For 12 crystals of space group R32, the table reports the lattice parameter a and minimum direct gap, computed at the r2SCAN+rVV10 level in the unnamed plane-wave code.

```
crystal     a (Å)  minimum direct gap (eV)
Ga6AsN5    5.7693                    0.405
GeSnO3     5.5415                    0.550
Al6AsN5    5.6682                    1.052
PbGeO3     5.6570                    1.432
BaGeO3     5.9866                    1.778
B6AsN5     4.6002                    2.066
SrGeO3     5.6825                    2.309
HfAl2PbO6  5.2784                    3.606
BaHfAl2O6  5.3263                    3.819
SrHfAl2O6  5.2432                    4.382
MgHfAl2O6  5.0896                    4.523
CaHfAl2O6  5.1893                    4.565
```

Of the crystals listed, CaHfAl2O6 has the largest minimum direct gap (4.565 eV) and Ga6AsN5 the smallest (0.405 eV). Across the table, the lattice parameter a mostly falls as the minimum direct gap rises, though not in every case. BaGeO3 and GeSnO3 run against the tendency: with a minimum direct gap of 1.778 eV against 0.550 eV, BaGeO3 has the larger minimum direct gap, whereas its lattice parameter a, 5.9866 Å against 5.5415 Å, is larger. For the 5 crystals that contain hafnium, the minimum direct gap averages 4.179 eV. The other crystals average 1.370 eV.